Crystals of space group P1 that contain silicon and their density and volume per atom

We calculated the density and volume per atom of 12 crystals of space group P1 that contain silicon with PBE in VASP 6.6.1. The results are collected in the table below. The mean atomic mass follows from the chemical formula alone, so it is not a calculated result.

```
crystal	density (g/cm³)	volume per atom (Å³)	mean atomic mass (u)
GaCu6Si	7.899	12.6	59.89
TiTa3Si8	7.739	14.6	67.95
CoSi	6.644	10.9	43.51
Ni8Si7	6.159	12.0	44.41
Si4Sn15C	5.211	30.4	95.25
TaSi6	5.058	16.4	49.92
Zr2SiC2	4.946	15.8	46.91
Si3B5	2.639	10.9	17.29
Si13C3	2.546	16.4	25.07
Si3S2	2.455	20.1	29.68
Al2Si	2.417	18.8	27.35
Si4Cl	2.101	23.4	29.56
```

The density is highest for GaCu6Si, at 7.899 g/cm³, and lowest for Si4Cl, at 2.101 g/cm³. In general, the density is higher where the mean atomic mass is higher, although there are exceptions. The tendency does not hold for TaSi6 and CoSi. For TaSi6, the mean atomic mass is 49.92 u and the density is 5.058 g/cm³. For CoSi, they are 43.51 u and 6.644 g/cm³. So TaSi6 has the higher mean atomic mass but the lower density. Why is TaSi6 less dense than CoSi? Its atoms take up more room, with a volume per atom of 16.4 Å³ compared with 10.9 Å³. Since density is the mean atomic mass divided by the volume per atom, this outweighs the heavier atoms of TaSi6.